# Mean nearest-neighbour distance, surface energy and work function of films that contain ruthenium

The table lists mean nearest-neighbour distance, surface energy and work function for 12 films that contain ruthenium, calculated with PBEsol in VASP.

| crystal | crystal structure | film | mean nearest-neighbour distance (Å) | surface energy (J/m²) | work function (eV) |
|---|---|---|---|---|---|
| NbAlRu2(110) | Heusler | 8.7 Å | 2.58 | 2.81 | 4.58 |
| Al4RuOs(100) | C2/m | 12.5 Å | 2.58 | 1.96 | 3.09 |
| Mg3Ru2(001) | P4_132 | 3.4 Å | 2.60 | 1.59 | 3.91 |
| ZrRuN2(11-20) | R-3m | 9.9 Å | 2.11 | 3.07 | 4.07 |
| Al6CoNiRu(11-20) | P3m1 | 4.0 Å | 2.35 | 1.65 | 4.36 |
| AlNiRu(001) | Cmcm | 5.7 Å | 2.50 | 2.29 | 4.66 |
| RuGeO4(010) | Cmmm | 6.3 Å | 1.86 | 1.22 | 6.11 |
| NbAl2Ru(100) | I-4m2 | 7.9 Å | 2.58 | 2.03 | 4.42 |
| Al3Cu3Ru4(100) | C2/m | 14.5 Å | 2.50 | 1.55 | 4.08 |
| Al4CoRu(11-20) | R-3m | 8.1 Å | 2.41 | 1.67 | 4.53 |
| RuPb2(100) | rutile | 6.7 Å | 2.67 | 0.91 | 4.05 |
| Co5Ru(100) | C2/m | 18.3 Å | 2.44 | 2.60 | 5.10 |

The highest surface energy belongs to ZrRuN2(11-20) (3.07 J/m²), the lowest to RuPb2(100) (0.91 J/m²). Here the surface energy says little about the work function.